## Table of Debye temperature and volume per atom for crystals of space group Pm-3m

This table contains 12 crystals of space group Pm-3m with their Debye temperature and volume per atom, calculated with WC in SIESTA.

| crystal | elastic Debye temperature (K) | volume per atom (Å³) |
|---|---|---|
| Pb4SeS3 | 227.5 | 26.967 |
| Li8SeS3 | 502.0 | 16.178 |
| Ti3NbN4 | 879.4 | 9.762 |
| Mg8Si3Ge | 543.4 | 21.495 |
| Mg8SiGe3 | 477.0 | 21.664 |
| Mg3SnSe4 | 330.3 | 22.695 |
| Pb4Se3S | 212.8 | 28.372 |
| MgSn3Se4 | 260.3 | 25.799 |
| Sr3PbO4 | 384.2 | 17.039 |
| SrPb3O4 | 286.5 | 17.433 |
| Li8Se3S | 406.1 | 17.375 |
| SnPb3Te4 | 197.4 | 33.311 |

Of all entries, SnPb3Te4 has the largest volume per atom, at 33.311 Å³, and Ti3NbN4 the smallest, at 9.762 Å³. Volume per atom and Debye temperature tend to move in opposite directions across the table. Mg8Si3Ge and Sr3PbO4 do not follow this tendency. The volume per atom of Mg8Si3Ge is larger (21.495 Å³ vs. 17.039 Å³), yet its Debye temperature is higher than that of Sr3PbO4 (543.4 K vs. 384.2 K). For the 3 entries that contain tin, the mean volume per atom is 27.268 Å³. It is 19.587 Å³ for all other entries.